### Table: lattice parameter a and minimum direct gap of crystals of space group I-42d

This table covers 11 crystals of space group I-42d. It shows lattice parameter a and minimum direct gap. These were computed with PBEsol, using CP2K. Note on the mass column: it is taken from the formula, not from the calculations.

```
crystal	mean atomic mass (u)	a (Å)	minimum direct gap (eV)
LiInTe2	94	6.447	1.3
LiAlTe2	72	6.364	2.2
AlAgTe2	98	6.360	1.0
GeSe2	77	5.747	1.4
LiGaS2	35	5.561	2.9
GeS2	46	5.541	2.5
TiS2	37	5.380	1.7
CuBSe2	58	5.291	1.4
SiO2	20	4.946	6.4
AgPN2	42	4.824	2.6
LiPN2	16	4.548	4.6
```

Sort the crystals by minimum direct gap. The mean atomic mass then mostly falls along the list. So a larger minimum direct gap tends to go with a lower mean atomic mass. Compare GeS2 with TiS2. GeS2 has the larger minimum direct gap: 2.5 eV against 1.7 eV. Its mean atomic mass is higher, though: 46 u against 37 u. The minimum direct gap ranges from 1.0 eV for AlAgTe2 to 6.4 eV for SiO2. Split the table in two. The 3 crystals that contain tellurium have a mean minimum direct gap of 1.5 eV. The rest have a mean of 2.9 eV.